Here we collect estimated Vickers hardness and longitudinal speed of sound of 17 crystals that contain arsenic, each value calculated with PET-OMat-S using UPET 0.3.1.

```
crystal	structure	estimated Vickers hardness (GPa)	longitudinal speed of sound (km/s)
Al2BAsP2	I-4m2	7.9	7.31
AlGa6As4P3	R3m	6.3	5.26
Al4As3P	Cm	6.3	6.14
Al8As7P	Pmm2	6.1	5.97
Ga5As4P	R3m	6.0	4.88
Al5InAs5P	Cm	5.7	5.54
GaInAsN	P3m1	5.3	4.68
AlGaInAs3	P6_3mc	4.9	4.61
AlGaSbAs	Cm	4.9	4.60
Al4Ga4Sb5As3	P3m1	4.6	4.44
Al4Sb3As	R3m	4.5	4.79
Al2InSb2As	P3m1	3.9	4.28
In4SbAsP2	Amm2	3.9	4.03
InAs	wurtzite	3.8	3.90
AlIn6Sb2As5	Cm	3.7	3.89
In3SbAs2	Imm2	3.3	3.67
Al2In3Sb4As	R3m	3.2	3.80
```

For the longitudinal speed of sound, Al2BAsP2 leads the table with 7.31 km/s, and In3SbAs2 comes last with 3.67 km/s. The estimated Vickers hardness and the longitudinal speed of sound tend to rise together here: a higher estimated Vickers hardness usually comes with a higher longitudinal speed of sound. Not every pair follows the pattern. For AlGaSbAs and Al4Sb3As, the estimated Vickers hardnesses are 4.9 GPa and 4.5 GPa, so AlGaSbAs has the higher estimated Vickers hardness, yet the longitudinal speeds of sound are 4.60 km/s and 4.79 km/s, and the longitudinal speed of sound of AlGaSbAs is the lower one. Mean longitudinal speed of sound: 5.59 km/s for the 7 crystals that contain phosphorus, 4.27 km/s for all others.